Calculated volume per atom and minimum optical phonon frequency for 7 crystals of three elements follow. Method: r2SCAN, program: VASP 6.6.1.

| crystal | structure | volume per atom (Å³) | min. optical phonon at Γ (cm⁻¹) |
|---|---|---|---|
| HfTa3C4 | Pm-3m | 11.41 | 149.6 |
| TaAlCo2 | P4/mmm | 12.57 | 145.4 |
| TaPbSe2 | P-6m2 | 24.52 | 21.4 |
| MgHgTe2 | R3m | 34.61 | 27.9 |
| AlBSb2 | R3m | 23.83 | 63.2 |
| GaIn3N4 | Pm | 14.51 | 86.2 |
| Li2BrCl | P4/mmm | 18.65 | 89.5 |

The largest volume per atom in the table belongs to MgHgTe2 (34.61 Å³), the smallest to HfTa3C4 (11.41 Å³). A larger volume per atom generally goes with a lower minimum optical phonon frequency, though not in every case. The tendency does not hold for MgHgTe2 and TaPbSe2. Despite a larger volume per atom (34.61 Å³ against 24.52 Å³), MgHgTe2 has a higher minimum optical phonon frequency, 27.9 cm⁻¹ against 21.4 cm⁻¹.